# Densities of states near the Fermi level of crystals that contain titanium

Densities of states near the Fermi level, calculated with PBEsol in ABINIT, for 7 crystals that contain titanium. Values are below. Geometry came from an earlier relaxation with r2SCAN, not with the method used here. The mean atomic mass column comes from the formula, not from the calculations.

```
crystal     structure  mean atomic mass (u)  DOS within 0.2 eV of the Fermi level (states/eV per atom)
TiNbC2           R-3m                 41.20                                                       0.32
TiPt3Si4           Pm                 93.18                                                       0.56
Ti3Ir           Pm-3n                 83.96                                                       1.38
TiMo             Cmmm                 71.91                                                       1.19
Ti2V2PdSi3         Pm                 48.54                                                       0.74
Ti3Pt           Pm-3n                 84.67                                                       1.22
Ti3Hg           Pm-3n                 86.05                                                       0.86
```

Density of states near the Fermi level runs from 0.32 states/eV per atom for TiNbC2 up to 1.38 states/eV per atom for Ti3Ir. In this table, mean atomic mass does not track density of states near the Fermi level in any visible way.